### Calculated ionisation energy, band gap and electron affinity for films that contain indium

We report the ionisation energy, band gap and electron affinity of 11 films that contain indium. All values were computed with HSE03 in VASP. Structural relaxation preceded these calculations and used PBE.

```
crystal,crystal structure,film,ionisation energy (eV),band gap (eV),electron affinity (eV)
Li4In2Te3(111),–,"11 Å, In at the surface",4.7,2.044,2.65
AlInSbAs(11-20),R3m,4.4 Å,5.5,1.969,3.51
InSb(110),zinc blende,9.4 Å,4.8,1.127,3.72
In2AsP(11-20),P3m1,8.6 Å,5.5,1.694,3.83
In3AsP2(100),I-4m2,8.5 Å,5.4,1.528,3.85
AlIn2Sb2As(11-20),P3m1,9.0 Å,5.1,1.285,3.86
AlInP2(11-20),–,"8 Å, P at the surface",5.9,1.995,3.86
InCuTe2(110),I-42d,8.9 Å,5.2,1.256,3.93
InP(10-10),wurtzite,14.5 Å,5.4,1.403,4.02
GaIn2SbAs2(010),Imm2,6.5 Å,4.8,0.695,4.06
In2PN(11-20),P3m1,5.8 Å,5.6,1.091,4.48
```

The electron affinity reaches its maximum of 4.48 eV for In2PN(11-20). Its minimum, 2.65 eV, belongs to Li4In2Te3(111). Crystals with a larger band gap tend to have a smaller electron affinity. The trend is not strict. AlInP2(11-20) and InSb(110) form an exception. AlInP2(11-20) leads in band gap, with 1.995 eV against 1.127 eV. Its electron affinity is larger nonetheless, with 3.86 eV against 3.72 eV. Averaged over the 5 crystals that contain phosphorus, the electron affinity is 4.01 eV. The other crystals give a mean of 3.62 eV.